**Table of point defects in crystals that contain ruthenium with change in volume per atom and density of states near the Fermi level**

Here are 12 point defects in crystals that contain ruthenium with their change in volume per atom and density of states near the Fermi level. These values come from r2SCAN calculations run in the unnamed plane-wave code.

| crystal | crystal structure | defect | change in volume (%) | DOS within 0.4 eV of the Fermi level (states/eV per atom) |
|---|---|---|---|---|
| VRu | CsCl type | Nb-doped, cell of 32 atoms | 1.3 | 1.418 |
| RhRu5 | Pmm2 | 25% Ag | 0.9 | 0.877 |
| AlRu | CsCl type | 3.7% As | 0.6 | 0.683 |
| Al6Cu3IrRu4 | Amm2 | 8.33% Ga | 0.2 | 0.454 |
| TiRu | CsCl type | 12.5% Mn | −0.5 | 0.426 |
| Al12CuRu | Amm2 | Cd-doped, cell of 56 atoms | 0.8 | 0.373 |
| Al6Ni3PtRu2 | P4/mmm | 4.17% Ge | 0.3 | 0.366 |
| ThRu2B2 | Fddd | 25% Fe | −3.7 | 0.362 |
| TiAlRu2 | P4/mmm | 25% Ag | 3.9 | 0.342 |
| Ti4AlRu5 | P4/mmm | 5% Hf | 0.7 | 0.258 |
| RuWO4 | P-42_1m | F-doped, cell of 24 atoms | 1.8 | 0.241 |
| BaRu2O6 | P-31m | Fe-doped, cell of 27 atoms | −0.9 | 0.086 |

For these crystals, knowing the density of states near the Fermi level doesn't tell you much about the change in volume per atom.